Listed here are 12 crystals of space group Cm together with their formation energy and volume per atom, each obtained from a PET-OMat-S calculation in UPET 0.3.1.

| crystal | formation energy (eV/atom) | volume per atom (Å³) |
|---|---|---|
| Na2Bi2TeS3 | -0.6712 | 26.768 |
| CdPb4SeS4 | -0.5288 | 26.413 |
| MgCdS2 | -1.0328 | 24.570 |
| Si6GeSn | 0.0769 | 22.459 |
| Al5Ga3As5N3 | -0.3707 | 18.997 |
| Si6GeC | 0.1631 | 18.010 |
| CoNiPt6Si4Ge4 | -0.5191 | 15.219 |
| Ti3TaSi8 | -0.5006 | 14.555 |
| Al3In5N8 | -0.4819 | 13.802 |
| TaCu5RhMo | 0.1381 | 13.484 |
| Al2Co4SiGe3 | -0.3499 | 13.375 |
| Y3Sc4N7 | -1.8327 | 12.950 |

The largest volume per atom in the set belongs to Na2Bi2TeS3 (26.768 Å³), and the smallest belongs to Y3Sc4N7 (12.950 Å³). Within this table there is no discernible connection between the volume per atom and the formation energy. Taking only the 3 crystals that contain sulfur, the volume per atom averages 25.917 Å³, whereas the others average 15.872 Å³.